Calculations were carried out with Quantum ESPRESSO at the PBE level for 17 crystals that contain aluminium. The effective electron mass and effective hole mass obtained are listed below. Prior to these calculations, the structures were relaxed with PBEsol. The column for the mean atomic mass is given by the formula and does not depend on the calculations.

| crystal | structure | electron mass (mₑ) | mean atomic mass (u) | hole mass (mₑ) |
|---|---|---|---|---|
| Al2GaInO6 | P-3m1 | 0.286 | 33 | 1.52 |
| Al2GaInN4 | Pm | 0.200 | 37 | 0.56 |
| Al2InSb3 | P3m1 | 0.052 | 89 | 0.12 |
| AlGa2In3N6 | P31m | 0.095 | 50 | 0.27 |
| AlCuS2 | I-42d | 0.211 | 39 | 0.66 |
| AlGaIn2O6 | R3 | 0.236 | 42 | 1.72 |
| Sc4AlGaN6 | Cm | 0.525 | 30 | 0.44 |
| InAlSb2 | P-4m2 | 0.039 | 96 | 0.08 |
| AlInP2 | P-4m2 | 0.249 | 51 | 0.26 |
| Al2SbAs | P3m1 | 0.105 | 63 | 0.23 |
| AlInO3 | R-3c | 0.284 | 38 | 4.86 |
| Al2InAs3 | P3m1 | 0.069 | 66 | 0.17 |
| ScAlN2 | Pm | 0.346 | 25 | 0.47 |
| InAlN2 | P3m1 | 0.152 | 42 | 0.43 |
| Al2InP3 | P3m1 | 0.351 | 44 | 0.31 |
| Al2GaN3 | Cm | 0.267 | 28 | 0.59 |
| YAlN2 | R-3m | 0.286 | 36 | 0.40 |

A larger effective electron mass is, in most cases, accompanied by a lower mean atomic mass. Not every pair fits. For Al2InP3 the effective electron mass is 0.351 mₑ and the mean atomic mass is 44 u. For Al2GaInN4 they are 0.200 mₑ and 37 u. The mean atomic mass of Al2InP3 is higher, although its effective electron mass is larger.

No conclusion on whether each of these crystals can be made is drawn from calculations of this kind. Some exist only on paper.